For 17 crystals that contain selenium, the table gives refractive index and elastic constant C13 as calculated with PBEsol in Quantum ESPRESSO.

\begin{tabular}{lrrr}
\hline
crystal & structure & long-wavelength refractive index & C13 (GPa) \\
\hline
HgAl2Se4 & I-4 & 2.73 & 30.62 \\
RbLiSe & P4/nmm & 2.05 & 15.65 \\
Al4SeC2S & I-4 & 2.66 & 86.82 \\
KAu3Se2 & P-3m1 & 2.89 & 13.78 \\
YAgSe2 & P3m1 & 2.94 & 47.08 \\
MgZn2Se3 & P3m1 & 2.55 & 37.23 \\
BeCdSeS & P3m1 & 2.51 & 43.02 \\
Mg2SeS & P-4m2 & 2.12 & 46.56 \\
BaYSe2F & P4/mmm & 2.42 & 17.19 \\
MgZn5Se6 & P3m1 & 2.65 & 37.04 \\
MgZn3Se4 & I-42m & 2.58 & 51.22 \\
MgZn2SeS2 & P3m1 & 2.40 & 42.06 \\
Sr3SeS2 & P-3m1 & 2.25 & 34.15 \\
CaZnSe2 & P3m1 & 2.42 & 34.71 \\
La2SeO2 & P-3m1 & 2.39 & 68.83 \\
CsLiSe & P4/nmm & 2.15 & 13.88 \\
Ba3SeS2 & P-6m2 & 2.28 & 28.03 \\
\hline
\end{tabular}

Here the elastic constant C13 says little about the refractive index. Of all entries, Al4SeC2S has the highest elastic constant C13 (86.82 GPa) and KAu3Se2 the lowest (13.78 GPa). For YAgSe2, elastic constant C13 47.08 GPa and refractive index 2.94, for Mg2SeS, 46.56 GPa and 2.12: close in elastic constant C13, clearly apart in refractive index.